Calculated mean nearest-neighbour distance and net spin moment per atom of crystals of three elements

Here the calculated mean nearest-neighbour distance and net spin moment per atom are shown for 8 crystals of three elements. The values come from vdW-DF-C09 calculations carried out in SIESTA.

| crystal | mean nearest-neighbour distance (Å) | net moment per atom (μB) |
|---|---|---|
| KFeF3 (I4/mcm) | 2.194 | 0.80 |
| Na2CuF4 (P2_1/c) | 2.035 | 0.14 |
| Re2TeS3 (P3m1) | 2.457 | 0.00 |
| KNiF3 (I4/mcm) | 2.143 | 0.40 |
| Co2NiCu (Pmm2) | 2.450 | 0.94 |
| FeSnS3 (R3m) | 2.416 | 0.27 |
| NbCrO4 (I-4m2) | 1.977 | 0.49 |
| MgCr2O4 (Cmcm) | 1.971 | 0.00 |

Compare Re2TeS3 and Co2NiCu: the mean nearest-neighbour distance is nearly equal (2.457 Å and 2.450 Å), yet the net spin moment per atom differs clearly (0.00 μB and 0.94 μB). Knowing the mean nearest-neighbour distance of a crystal in this set says little about its net spin moment per atom.